Table of formation energy, elastic constant C44, lattice parameter c and volume per atom for crystals of space group P3m1 that contain nitrogen

This table holds calculated formation energy, elastic constant C44, lattice parameter c and volume per atom for 8 crystals of space group P3m1 that contain nitrogen. I ran the calculations in CP2K at the PBEsol level.

| crystal | formation energy (eV/atom) | C44 (GPa) | c (Å) | volume per atom (Å³) |
|---|---|---|---|---|
| ZnSiN2 | -0.6210 | 71.7 | 5.2249 | 10.52 |
| ZnSnN2 | 0.1018 | 48.3 | 5.5188 | 13.98 |
| YInN2 | -0.8398 | 43.4 | 5.5741 | 16.79 |
| HfCdN2 | -0.9997 | 25.9 | 5.7216 | 13.44 |
| AlWN2 | -0.7672 | 71.0 | 5.7735 | 11.05 |
| WMoN2 | -0.3421 | 50.4 | 6.3239 | 11.53 |
| RuWN2 | -0.0364 | 57.5 | 6.4156 | 11.17 |
| CdGeSbN | 0.2796 | 8.9 | 6.6743 | 22.34 |

Crystals with a larger volume per atom mostly have a lower elastic constant C44. The tendency does not hold for ZnSnN2 and HfCdN2. The volume per atom of ZnSnN2 is larger (13.98 Å³ against 13.44 Å³), but its elastic constant C44 (48.3 GPa) is higher than that of HfCdN2 (25.9 GPa). The elastic constant C44 of ZnSiN2, 71.7 GPa, is the highest in the table, and that of CdGeSbN, 8.9 GPa, is the lowest. For the crystals that contain tungsten, 3 in all, the elastic constant C44 averages 59.6 GPa, while the others average 39.6 GPa.